For 12 films that contain indium, the table gives the band gap, surface energy and electron affinity as calculated with r2SCAN in VASP.

| crystal | crystal structure | film | band gap (eV) | surface energy (J/m²) | electron affinity (eV) |
|---|---|---|---|---|---|
| GaIn4Sb5(100) | I-4m2 | 7.0 Å | 0.35 | 0.50 | 4.41 |
| AlIn4Sb5(010) | Cm | 6.9 Å | 0.43 | 0.50 | 4.45 |
| InAlSb2(11-20) | P3m1 | 6.7 Å | 0.76 | 0.49 | 4.43 |
| AlGa2In2P5(11-20) | R3m | 6.0 Å | 0.86 | 0.84 | 4.77 |
| In5Sb3As2(11-20) | R3m | 9.0 Å | 1.04 | 0.43 | 3.87 |
| YGaIn2N4(010) | Cm | 7.1 Å | 1.21 | 1.26 | 3.39 |
| InAlN2(100) | Pna2_1 | 8.6 Å | 1.34 | 1.83 | 4.08 |
| Ga2In3P5(100) | C2 | 18.0 Å | 1.45 | 1.22 | 3.33 |
| GaIn2SbAs2(100) | Imm2 | 4.3 Å | 1.68 | 0.45 | 3.57 |
| In2AsN(100) | Pmn2_1 | 3.9 Å | 1.80 | 0.41 | 3.53 |
| LiInO2(110) | I4_1/amd | 9.2 Å | 2.09 | 1.63 | 3.55 |
| Al2In3As3P2(11-20) | R3m | 4.1 Å | 2.15 | 0.58 | 3.56 |

At the extremes of electron affinity stand AlGa2In2P5(11-20) with 4.77 eV and Ga2In3P5(100) with 3.33 eV. The band gap and the electron affinity tend to move in opposite directions across the table. A counterexample is Al2In3As3P2(11-20), whose band gap of 2.15 eV is larger than the 1.45 eV of Ga2In3P5(100), while its electron affinity, 3.56 eV, is larger than the 3.33 eV found for Ga2In3P5(100). For the 5 crystals that contain aluminium, the electron affinity averages 4.26 eV. The remaining crystals average 3.66 eV.